## Point defects in crystals that contain cobalt: maximum atomic spin moment and change in volume per atom

We calculated the maximum atomic spin moment and change in volume per atom for 10 point defects in crystals that contain cobalt with PBEsol in the unnamed code, and the results are listed below.

| crystal | crystal structure | defect | max. spin moment of an atom (μB) | change in volume (%) |
|---|---|---|---|---|
| Co2NiPt | Pmmm | 25% Zn | 1.7 | -1.5 |
| MnCo2Ge | Heusler | Ni-doped, cell of 32 atoms | 3.1 | 0.5 |
| Co5Ir5Ru2 | P3m1 | 16.7% Pt | 1.7 | 0.6 |
| HfCoNiSi2 | I-4m2 | Ga-doped, cell of 25 atoms | 0.2 | 0.7 |
| FeCo | CsCl type | 3.7% Sc | 2.8 | 1.0 |
| Ti5In2CoN2 | I4/mmm | 5% Zr | 0.5 | 1.1 |
| FeCoNiPt | Pmmm | Ag-doped, cell of 32 atoms | 2.9 | 1.7 |
| Co5Ni4 | I4/mmm | Pd-doped, cell of 27 atoms | 1.7 | 1.8 |
| FeCoNi | I4mm | Pt-doped, cell of 27 atoms | 2.6 | 2.1 |
| Co3Ni3Pt2 | Pmmm | 16.7% Pd | 1.9 | 2.5 |

Of all the crystals in the table, Co3Ni3Pt2 with 16.7% Pd has the largest change in volume per atom, 2.5 %, and Co2NiPt with 25% Zn has the smallest, -1.5 %. If you compare the maximum atomic spin moment with the change in volume per atom, no clear pattern shows up in this table.